Surface energy and mean nearest-neighbour distance of films with (111) faces

Listed are 10 films with (111) faces. For each, surface energy and mean nearest-neighbour distance were calculated with PET-OMat-S, using UPET 0.3.1.

```json
[
  {"crystal": "LaB6(111)", "crystal structure": "Pm-3m", "film": "4.8 Å", "surface energy (J/m²)": 1.599, "mean nearest-neighbour distance (Å)": 1.808},
  {"crystal": "Fe(111)", "crystal structure": "bcc", "film": "9.0 Å", "surface energy (J/m²)": 2.766, "mean nearest-neighbour distance (Å)": 2.390},
  {"crystal": "PdPt3(111)", "crystal structure": "Cu3Au type", "film": "4.6 Å", "surface energy (J/m²)": 1.528, "mean nearest-neighbour distance (Å)": 2.760},
  {"crystal": "Cs2TaCl6(111)", "crystal structure": "Fm-3m", "film": "12.3 Å", "surface energy (J/m²)": 0.047, "mean nearest-neighbour distance (Å)": 2.710},
  {"crystal": "CoPd3(111)", "crystal structure": "Cu3Au type", "film": "8.9 Å", "surface energy (J/m²)": 1.406, "mean nearest-neighbour distance (Å)": 2.651},
  {"crystal": "Cu(111)", "crystal structure": "fcc", "film": "22.7 Å", "surface energy (J/m²)": 1.422, "mean nearest-neighbour distance (Å)": 2.552},
  {"crystal": "Fe3Pt(111)", "crystal structure": "Cu3Au type", "film": "6.5 Å", "surface energy (J/m²)": 1.963, "mean nearest-neighbour distance (Å)": 2.599},
  {"crystal": "Co(111)", "crystal structure": "fcc", "film": "10.1 Å", "surface energy (J/m²)": 2.065, "mean nearest-neighbour distance (Å)": 2.451},
  {"crystal": "MgAg3(111)", "crystal structure": "Cu3Au type", "film": "9.4 Å", "surface energy (J/m²)": 0.768, "mean nearest-neighbour distance (Å)": 2.906},
  {"crystal": "Mg2Sn(111)", "crystal structure": "antifluorite", "film": "15.6 Å", "surface energy (J/m²)": 0.429, "mean nearest-neighbour distance (Å)": 2.908}
]
```

The largest mean nearest-neighbour distance in the table is that of Mg2Sn(111) (2.908 Å), the smallest that of LaB6(111) (1.808 Å). A higher surface energy mostly goes with a smaller mean nearest-neighbour distance. The tendency does not hold for PdPt3(111) compared with CoPd3(111). Although PdPt3(111) has the higher surface energy (1.528 J/m², against 1.406 J/m² for CoPd3(111)), its mean nearest-neighbour distance of 2.760 Å is larger than the 2.651 Å of CoPd3(111).